# Lattice parameter a, maximum zone-centre phonon frequency without LO shift and Fermi velocity across crystals with the Heusler structure

What we had here were 9 crystals with the Heusler structure, and for each of them we calculated the lattice parameter a, maximum zone-centre phonon frequency without LO shift and Fermi velocity with PBEsol, using GPAW.

```
crystal  a (Å)  max. phonon at Γ, no LO shift (cm⁻¹)  mean Fermi velocity (×10⁵ m/s)
LiLuCu2  6.383                                341.83                           5.431
FeRu2Si  5.846                                307.61                           3.175
LiSc2Rh  6.493                                401.90                           3.998
LiSc2Ru  6.463                                397.32                           3.998
TiCo2Hg  5.983                                234.46                           2.883
SrCdHg2  7.378                                126.25                           8.664
LiIn2Pd  6.512                                321.76                          10.484
Li2CdPb  6.737                                292.67                          10.552
Ni2HgGe  6.043                                177.12                           5.279
```

The highest Fermi velocity in the table belonged to Li2CdPb (10.552 ×10⁵ m/s), and the lowest Fermi velocity belonged to TiCo2Hg (2.883 ×10⁵ m/s). When we lined up lattice parameter a against Fermi velocity, the crystals with a larger lattice parameter a mostly had a higher Fermi velocity too, though not in every case. LiSc2Rh and LiLuCu2 were among the cases that broke the trend. With 6.493 Å, LiSc2Rh had a lattice parameter a that was larger than the 6.383 Å of LiLuCu2, and still its Fermi velocity of 3.998 ×10⁵ m/s was lower than the 5.431 ×10⁵ m/s of LiLuCu2. The lattice parameter a alone did not settle the Fermi velocity. LiSc2Rh at 6.493 Å and LiIn2Pd at 6.512 Å were close in lattice parameter a, yet their Fermi velocities were 3.998 ×10⁵ m/s and 10.484 ×10⁵ m/s.